Gap between filled and empty levels, change in volume per atom and distance to the site's neighbours computed for bismuth-doped crystals that contain nitrogen

Below are the gap between filled and empty levels, change in volume per atom and distance to the site's neighbours of 7 bismuth-doped crystals that contain nitrogen. The calculations used r2SCAN as implemented in the unnamed code.

| crystal | crystal structure | defect | gap between filled and empty levels (eV) | change in volume (%) | mean distance to neighbours (Å) |
|---|---|---|---|---|---|
| GaN | wurtzite | Bi-doped, cell of 36 atoms | 1.1 | 3.668 | 2.28 |
| Mg2SiGeN4 | P2_1 | Bi-doped, cell of 32 atoms | 0.7 | 4.181 | 2.45 |
| HfSiN2O | P2_1 | Bi-doped, cell of 30 atoms | 0.6 | 4.658 | 2.18 |
| Si5GeN8 | I-4 | Bi-doped, cell of 56 atoms | 0.6 | 3.023 | 2.16 |
| Ag3SeNO3 | R3c | Bi-doped, cell of 32 atoms | 0.0 | 1.391 | 2.05 |
| CuBC4N4 | P-43m | Bi-doped, cell of 40 atoms | 1.3 | 3.124 | 2.45 |
| Si3Ge2SnN8 | Pm | Bi-doped, cell of 28 atoms | 0.0 | 6.257 | 2.15 |

The distance to the site's neighbours hardly separates Bi-doped Si5GeN8 (2.16 Å) from Bi-doped Si3Ge2SnN8 (2.15 Å). Their gaps between filled and empty levels, 0.6 eV and 0.0 eV, are clearly apart. There is a tendency for the gap between filled and empty levels to be larger when the distance to the site's neighbours is larger. Bi-doped Mg2SiGeN4 and Bi-doped GaN go against this tendency. Bi-doped Mg2SiGeN4 has the larger distance to the site's neighbours (2.45 Å against 2.28 Å), yet its gap between filled and empty levels is smaller: 0.7 eV against 1.1 eV.